### Maximum gap near the Fermi level and maximum atomic spin moment of point defects in crystals that contain oxygen

The table below holds the maximum gap near the Fermi level and maximum atomic spin moment for 17 point defects in crystals that contain oxygen. All values are computed with LDA in SIESTA 5.4.2. The geometries were relaxed with r2SCAN in a separate step before I ran these calculations.

| crystal | crystal structure | defect | max. gap near the Fermi level (eV) | max. spin moment of an atom (μB) |
|---|---|---|---|---|
| Mg4ZnCdO6 | Pm | Mg vacancy (site 2 of 4), cell of 23 atoms | 2.302 | 0.36 |
| ZrO2 | P2_1/c | Sb-doped, cell of 48 atoms | 1.641 | 0.27 |
| AlPO4 | C222_1 | Zn-doped, cell of 24 atoms | 5.289 | 0.12 |
| ZrSiO4 | I4_1/a | Zr vacancy, cell of 23 atoms | 3.200 | 0.89 |
| TaInO4 | P2/c | Ge-doped, cell of 24 atoms | 2.986 | 0.29 |
| Y2TaNbO8 | C2 | Y vacancy (site 1 of 2), cell of 23 atoms | 2.981 | 0.61 |
| CaGa2O4 | spinel | Na-doped, cell of 28 atoms | 2.670 | 0.18 |
| Ba2ZnMoO6 | Fm-3m | Mo vacancy, cell of 39 atoms | 1.882 | 0.22 |
| AlBO3 | R-3c | Zn-doped, cell of 40 atoms | 5.241 | 0.19 |
| CaO | rock salt | As-doped, cell of 32 atoms | 2.145 | 0.50 |
| SrSiO3 | C2/c | B-doped, cell of 30 atoms | 4.048 | 0.42 |
| Y2Si2O7 | C2/m | Hf-doped, cell of 33 atoms | 4.367 | 0.48 |
| Na2SO4 | Fddd | F-doped, cell of 28 atoms | 2.985 | 0.39 |
| Na4SeSO8 | F222 | Cl-doped, cell of 28 atoms | 2.813 | 0.25 |
| Ba2CaWO6 | I4/m | Ba vacancy, cell of 29 atoms | 2.617 | 0.41 |
| BiVO4 | I4_1/a | V interstitial, cell of 25 atoms | 1.232 | 1.05 |
| ZrHf3O8 | I-42m | Hf vacancy (site 1 of 2), cell of 23 atoms | 3.543 | 0.66 |

In this table Zn-doped AlPO4 reaches the largest maximum gap near the Fermi level, 5.289 eV, while the V interstitial in BiVO4 has the smallest maximum gap near the Fermi level, 1.232 eV. Knowing the maximum gap near the Fermi level of a crystal in this table tells little about its maximum atomic spin moment.